Calculated ionisation energy, mean nearest-neighbour distance and surface energy for 10 films that contain silver follow. Method: LDA, program: VASP.

```json
[
  {"crystal": "SrAgAs(11-20)", "crystal structure": "P6_3/mmc", "film": "8.9 Å", "ionisation energy (eV)": 3.896, "mean nearest-neighbour distance (Å)": 2.70, "surface energy (J/m²)": 1.023},
  {"crystal": "Ag3AuS2(0001)", "crystal structure": "R32", "film": "11.0 Å", "ionisation energy (eV)": 5.863, "mean nearest-neighbour distance (Å)": 2.30, "surface energy (J/m²)": 0.936},
  {"crystal": "Ag2O(111)", "crystal structure": "Pn-3m", "film": "5.4 Å", "ionisation energy (eV)": 5.641, "mean nearest-neighbour distance (Å)": 2.02, "surface energy (J/m²)": 0.763},
  {"crystal": "YAgSe2(11-20)", "crystal structure": "P3m1", "film": "4.1 Å", "ionisation energy (eV)": 5.601, "mean nearest-neighbour distance (Å)": 2.58, "surface energy (J/m²)": 0.553},
  {"crystal": "Ag2HgSiTe4(100)", "crystal structure": "I-42m", "film": "12.4 Å", "ionisation energy (eV)": 5.562, "mean nearest-neighbour distance (Å)": 2.58, "surface energy (J/m²)": 0.509},
  {"crystal": "Ag2Se(100)", "crystal structure": "Cmcm", "film": "6.8 Å", "ionisation energy (eV)": 5.409, "mean nearest-neighbour distance (Å)": 2.52, "surface energy (J/m²)": 0.497},
  {"crystal": "GaAgO2(11-20)", "crystal structure": "P3m1", "film": "4.6 Å", "ionisation energy (eV)": 6.342, "mean nearest-neighbour distance (Å)": 1.90, "surface energy (J/m²)": 0.478},
  {"crystal": "NaAg2SbS4(100)", "crystal structure": "I-42m", "film": "15.2 Å", "ionisation energy (eV)": 5.609, "mean nearest-neighbour distance (Å)": 2.41, "surface energy (J/m²)": 0.435},
  {"crystal": "AgTcO4(001)", "crystal structure": "I4_1/a", "film": "8.3 Å", "ionisation energy (eV)": 7.104, "mean nearest-neighbour distance (Å)": 1.83, "surface energy (J/m²)": 0.384},
  {"crystal": "AgInTe2(110)", "crystal structure": "I-42d", "film": "9.0 Å", "ionisation energy (eV)": 5.274, "mean nearest-neighbour distance (Å)": 2.69, "surface energy (J/m²)": 0.381}
]
```

At the top of the ionisation energy range is AgTcO4(001) with 7.104 eV. At the bottom is SrAgAs(11-20) with 3.896 eV. A larger mean nearest-neighbour distance generally goes with a lower ionisation energy, though not in every case. Compare YAgSe2(11-20) and Ag2Se(100): mean nearest-neighbour distance is 2.58 Å and 2.52 Å, ionisation energy is 5.601 eV and 5.409 eV. So YAgSe2(11-20) has the larger mean nearest-neighbour distance but the higher ionisation energy. For the 3 crystals that contain oxygen, the mean ionisation energy comes to 6.362 eV. The other crystals give 5.316 eV.